### Elastic constant C33, Young's modulus, elastic constant C11 and density of crystals of space group P3m1

SevenNet-l3i5 calculations in SevenNet 0.13.0 supply the elastic constant C33, Young's modulus, elastic constant C11 and density for the 11 crystals of space group P3m1 of this table.

| crystal | C33 (GPa) | Young's modulus (GPa) | C11 (GPa) | density (g/cm³) |
|---|---|---|---|---|
| TaMoAsC | 334.7 | 202.4 | 289.10 | 10.96 |
| Mg2Zn2SeS3 | 100.5 | 54.9 | 85.59 | 3.26 |
| Mg4MnS5 | 84.7 | 49.3 | 84.00 | 2.27 |
| LiSbTeSe | 39.6 | 30.4 | 49.91 | 5.31 |
| K2Pb2CS | 41.0 | 26.0 | 36.19 | 5.26 |
| NbGeC2 | 307.3 | 178.9 | 282.82 | 5.87 |
| Ta2NbWP4 | 482.7 | 295.6 | 307.96 | 10.10 |
| HfWC | 366.4 | 226.3 | 353.91 | 14.63 |
| ZrTaNb2N4 | 499.4 | 380.9 | 516.06 | 9.57 |
| TiAl2W3C2 | 283.7 | 170.1 | 257.85 | 10.40 |
| MgSnAs2 | 67.1 | 38.7 | 68.03 | 4.27 |

- Of the crystals listed, HfWC has the highest density, at 14.63 g/cm³, and Mg4MnS5 the lowest, at 2.27 g/cm³.
- In most cases, a crystal with a higher density also has a higher elastic constant C11.
- TaMoAsC runs against this: its density is higher than that of ZrTaNb2N4 (10.96 g/cm³ against 9.57 g/cm³), yet its elastic constant C11 is lower (289.10 GPa against 516.06 GPa).
- Averaged over the 3 crystals that contain tungsten, the density is 11.71 g/cm³, against 5.85 g/cm³ for the rest.

Whether each of these crystals can be made is not settled by such calculations. Some of them exist only on paper.